# Values of transverse speed of sound and lattice parameter a across crystals of the Cu3Au type

Calculations with PET-OMat-S in UPET give the transverse speed of sound and lattice parameter a of 9 crystals of the Cu3Au type, collected in the table.

| crystal | transverse speed of sound (km/s) | a (Å) |
|---|---|---|
| ScAl3 | 4.472 | 4.1051 |
| Ru3Mo | 3.454 | 3.8506 |
| AcLa3 | 1.215 | 5.3774 |
| GdTl3 | 1.380 | 4.8160 |
| ThBi3 | 1.140 | 4.9770 |
| LaTl3 | 1.329 | 4.9059 |
| ScIn3 | 1.605 | 4.5479 |
| ScGa3 | 2.411 | 4.1238 |
| Mg3Al | 3.182 | 4.3809 |

At the extremes of transverse speed of sound lie ScAl3, with 4.472 km/s, and ThBi3, with 1.140 km/s. A higher transverse speed of sound mostly goes with a smaller lattice parameter a. Compared with Ru3Mo, ScAl3 has a higher transverse speed of sound, 4.472 km/s against 3.454 km/s, and nevertheless a larger lattice parameter a, 4.1051 Å against 3.8506 Å. The transverse speed of sound drops steadily as one element descends its group: ScAl3 4.472 km/s, ScGa3 2.411 km/s, ScIn3 1.605 km/s.